Calculations with r2SCAN in GPAW gave the defect formation energy and gap between filled and empty levels listed here for 8 point defects in crystals that contain aluminium.

```
crystal    crystal structure                                               defect  defect formation energy (eV)  gap between filled and empty levels (eV)
Al3As2P                I-4m2    P-on-Al antisite (next to 4 As), cell of 30 atoms                          3.24                                      0.35
AlCuCl4                P-42c                    Cu interstitial, cell of 25 atoms                          2.81                                      0.30
ScAl2InO6                 R3           Al vacancy (site 2 of 2), cell of 39 atoms                         12.86                                      0.15
AlP                 wurtzite                   Al-on-P antisite, cell of 36 atoms                          6.26                                      0.14
Al5GaSb6                P3m1                    Li interstitial, cell of 37 atoms                          0.52                                      0.00
Y3AlN4                 P-43m                          N vacancy, cell of 31 atoms                          3.20                                      0.00
AlIn2AsP2               Imm2                         Al vacancy, cell of 29 atoms                          5.09                                      0.00
AlIn2SbP2               Imm2  P vacancy (next to 2 Al and 2 In), cell of 29 atoms                          3.47                                      0.00
```

We saw no clear link between the gap between filled and empty levels and the defect formation energy of these crystals.